The table gives formation energy and lattice parameter a for 6 crystals of space group Pmmm, calculated with vdW-DF-C09 in SIESTA.

| crystal | formation energy (eV/atom) | a (Å) |
|---|---|---|
| SrCaTiSnO6 | -2.937 | 3.99 |
| TiNb7N8 | -1.566 | 3.09 |
| ZrNb7N8 | -1.561 | 3.12 |
| HfNb7N8 | -1.558 | 3.12 |
| Nb7MoN8 | -1.340 | 3.11 |
| CdCoO2 | -0.849 | 3.22 |

At the top of the range in lattice parameter a stands SrCaTiSnO6, with 3.99 Å. At the bottom stands TiNb7N8, with 3.09 Å. No clear pattern links the lattice parameter a to the formation energy among these crystals.